Set out below are the lattice parameter a, formation energy and elastic constant C12 of 9 crystals of space group Fm-3m. Every value was calculated with MACE 0.3.16, using MACE-MPA-0+D3(BJ).

\begin{tabular}{lrrr}
\hline
crystal & a (Å) & formation energy (eV/atom) & C12 (GPa) \\
\hline
Sr2HfGeO6 & 7.91 & -3.1064 & 102 \\
BaTi2PbO6 & 7.96 & -2.9151 & 120 \\
Na2TaNbO6 & 7.95 & -2.7139 & 76 \\
Ba2TaBiO6 & 8.66 & -2.7565 & 79 \\
Sr2ZrPbO6 & 8.42 & -2.6538 & 77 \\
Ba2ZrTiO6 & 8.23 & -3.3929 & 98 \\
Sr2TiPbO6 & 8.17 & -2.6137 & 81 \\
Sr2SnPbO6 & 8.35 & -2.1589 & 70 \\
Sr2HfPbO6 & 8.36 & -2.7402 & 78 \\
\hline
\end{tabular}

At 120 GPa, the elastic constant C12 of BaTi2PbO6 is the highest in the table, whereas that of Sr2SnPbO6, at 70 GPa, is the lowest. Taken as a whole, the table shows the formation energy decreasing as the elastic constant C12 increases, albeit not in every case. Compare BaTi2PbO6 with Ba2ZrTiO6. With 120 GPa against 98 GPa, BaTi2PbO6 has a higher elastic constant C12, yet its formation energy of -2.9151 eV/atom is higher than the -3.3929 eV/atom of Ba2ZrTiO6. Replacing one element by the one below it in the same group does not change the elastic constant C12 in a consistent direction, as the series Sr2TiPbO6 81 GPa, Sr2ZrPbO6 77 GPa, Sr2HfPbO6 78 GPa shows. If one separates the 3 crystals that contain titanium from the others, the mean elastic constant C12 is 100 GPa in the first group and 80 GPa in the second.